Listed here are the defect formation energy and gap between filled and empty levels of 11 point defects in crystals that contain selenium. Each value was computed with rVV10 in Quantum ESPRESSO.

| crystal | crystal structure | defect | defect formation energy (eV) | gap between filled and empty levels (eV) |
|---|---|---|---|---|
| Ge3SnSe2S2 | Pm | Sn-on-Ge antisite (site 4 of 4), cell of 32 atoms | -0.32 | 0.91 |
| Sn2SeS | Pmn2_1 | S-on-Se antisite, cell of 32 atoms | -0.26 | 0.79 |
| GeSnSe2 | Pmc2_1 | Ge-on-Sn antisite, cell of 32 atoms | 0.42 | 0.68 |
| WMoTe2Se2 | P-6m2 | W-on-Mo antisite, cell of 24 atoms | 0.63 | 0.62 |
| Ge8Te3Se3S2 | Pm | Ge vacancy (site 5 of 8), cell of 31 atoms | 0.94 | 0.00 |
| Ge4TeSe2S | Pm | Ge vacancy (next to 2 Se and 1 Te), cell of 31 atoms | 1.13 | 0.00 |
| PdSeS | P2_1/c | Pd-on-Se antisite, cell of 24 atoms | 1.17 | 0.00 |
| Mo4Te3Se3S2 | P3m1 | Te vacancy (site 1 of 3), cell of 35 atoms | 1.76 | 0.00 |
| Ge4TeSeS2 | Pm | Ge-on-Se antisite, cell of 32 atoms | 2.07 | 0.00 |
| GaIn3Se4 | Cm | Se vacancy (site 1 of 4), +1% biaxial strain in the (10-10) plane, cell of 31 atoms | 2.53 | 0.10 |
| WTeSe | P6_3mc | W-on-Te antisite, cell of 24 atoms | 4.27 | 0.00 |

A higher defect formation energy goes with a smaller gap between filled and empty levels in most cases here. This does not hold for the Se vacancy in GaIn3Se4 and the Ge vacancy in Ge8Te3Se3S2. The Se vacancy in GaIn3Se4 has the higher defect formation energy of the two, 2.53 eV against 0.94 eV. Its gap between filled and empty levels of 0.10 eV is larger than the 0.00 eV of the Ge vacancy in Ge8Te3Se3S2. The defect formation energy is highest for the W-on-Te antisite in WTeSe (4.27 eV) and lowest for the Sn-on-Ge antisite in Ge3SnSe2S2 (-0.32 eV). Of these crystals, 3 contain tin. Their mean defect formation energy is -0.05 eV, against 1.81 eV for the others.